Crystals of space group Immm and their shear modulus, longitudinal speed of sound and mean nearest-neighbour distance

We use UPET with PET-OMat-S to calculate the shear modulus, longitudinal speed of sound and mean nearest-neighbour distance of 9 crystals of space group Immm. The table shows the results.

| crystal | shear modulus (GPa) | longitudinal speed of sound (km/s) | mean nearest-neighbour distance (Å) |
|---|---|---|---|
| Mg5Cd2Se7 | 36.76 | 4.734 | 2.77 |
| Mg2MnSe3 | 38.86 | 5.066 | 2.74 |
| Ag2Mo | 36.00 | 4.240 | 2.70 |
| Co2Ni5 | 96.26 | 5.939 | 2.46 |
| Hf3C2N | 178.61 | 6.120 | 2.30 |
| Hf2TaC3 | 185.79 | 6.183 | 2.28 |
| Ti3CN2 | 178.61 | 9.750 | 2.13 |
| Ir3WO8 | 94.23 | 5.895 | 1.99 |
| V2MoSnO8 | 98.70 | 7.896 | 1.97 |

The largest mean nearest-neighbour distance we find is that of Mg5Cd2Se7, 2.77 Å, and the smallest mean nearest-neighbour distance is that of V2MoSnO8, 1.97 Å. Crystals with a higher longitudinal speed of sound tend to have a smaller mean nearest-neighbour distance. The trend breaks for Hf3C2N and Ir3WO8. Although the longitudinal speed of sound of Hf3C2N is higher (6.120 km/s, compared with 5.895 km/s for Ir3WO8), the mean nearest-neighbour distance of Hf3C2N is larger (2.30 Å, compared with 1.99 Å).